Calculated values of mean nearest-neighbour distance and shear modulus for 15 crystals that contain germanium follow. All runs used PET-OMAD-S in UPET.

```
crystal     structure  mean nearest-neighbour distance (Å)  shear modulus (GPa)
W3MoSi5Ge3       P4mm                                 2.61               153.09
Hf2SiGeO8        Pmmm                                 1.93                96.36
Si7Ge3C4           Cm                                 2.00                78.79
Mg3SiGe2N6       P31m                                 1.82                77.89
Si5Ge3          P-43m                                 2.37                47.22
SiGe            P-3m1                                 2.39                46.63
Ge5C            I-4m2                                 2.26                46.57
SiGe5           I-4m2                                 2.43                41.94
CaLaCu4Ge4       C2/m                                 2.57                41.58
Si6GeSn4C      Pmn2_1                                 2.34                33.48
Si2GeSn        P4/mmm                                 2.70                31.92
GeSn         wurtzite                                 2.64                24.30
Pd4Si3Ge           R3                                 2.56                22.35
Li3Ge           Fm-3m                                 2.67                21.65
Ge2SnPb          P3m1                                 2.68                18.65
```

The mean nearest-neighbour distance ranges from 1.82 Å for Mg3SiGe2N6 to 2.70 Å for Si2GeSn. Shear modulus and mean nearest-neighbour distance mostly move in opposite directions here. W3MoSi5Ge3 runs against this: its shear modulus is higher than that of Ge5C (153.09 GPa against 46.57 GPa), but its mean nearest-neighbour distance is larger (2.61 Å against 2.26 Å).